# Table of outward shift of the neighbours, density of states near the Fermi level, defect formation energy and maximum shift of a host atom for aluminium vacancies

For this part of the report, 7 aluminium vacancies were calculated with PBEsol in VASP, and their outward shift of the neighbours, density of states near the Fermi level, defect formation energy and maximum shift of a host atom are given in the table.

| crystal | crystal structure | defect | mean outward shift of neighbours (Å) | DOS within 0.4 eV of the Fermi level (states/eV per atom) | defect formation energy (eV) | max. shift of a host atom (Å) |
|---|---|---|---|---|---|---|
| AlRu | R-3m | Al vacancy, −1.5% biaxial strain in the (111) plane, cell of 31 atoms | −0.083 | 0.814 | 3.13 | 0.108 |
| Al8Cu2PtRu | C222 | Al vacancy (next to 11 Al, 2 Cu and 2 Pt), cell of 35 atoms | −0.017 | 0.417 | 1.33 | 0.200 |
| Al5Co | P2/m | Al vacancy (next to 10 Al and 2 Co), cell of 35 atoms | −0.140 | 0.438 | 0.73 | 1.992 |
| TiNbAl6 | C2/m | Al vacancy (next to 8 Al, 1 Nb and 3 Ti), cell of 23 atoms | −0.038 | 0.494 | 2.80 | 0.130 |
| Al4Ni3Pt | P4/mmm | Al vacancy (13-fold site), cell of 31 atoms | −0.020 | 0.438 | 2.00 | 0.087 |
| ScAlAg2 | Heusler | Al vacancy, cell of 31 atoms | −0.005 | 0.440 | 2.41 | 0.020 |
| ZrAl2 | P6_3/mmc | Al vacancy (site 2 of 2), cell of 35 atoms | −0.183 | 0.513 | 2.15 | 0.198 |

The Al vacancy in AlRu had the highest density of states near the Fermi level of all the crystals, 0.814 states/eV per atom, whereas the density of states near the Fermi level of the Al vacancy in Al8Cu2PtRu was the lowest, 0.417 states/eV per atom. Crystals with a higher density of states near the Fermi level tended to have a higher defect formation energy as well. An exception to this was the Al vacancy in Al5Co: its density of states near the Fermi level (0.438 states/eV per atom) was higher than that of the Al vacancy in Al8Cu2PtRu (0.417 states/eV per atom), but its defect formation energy (0.73 eV) was lower than that of the Al vacancy in Al8Cu2PtRu (1.33 eV). With a density of states near the Fermi level of 0.438 states/eV per atom, the Al vacancy in Al5Co was almost level with the Al vacancy in ScAlAg2, which had 0.440 states/eV per atom. The defect formation energy of the two, however, was 0.73 eV and 2.41 eV, a clear difference.

All defects were treated as neutral. Their energies referred to atoms exchanged with the pure elements.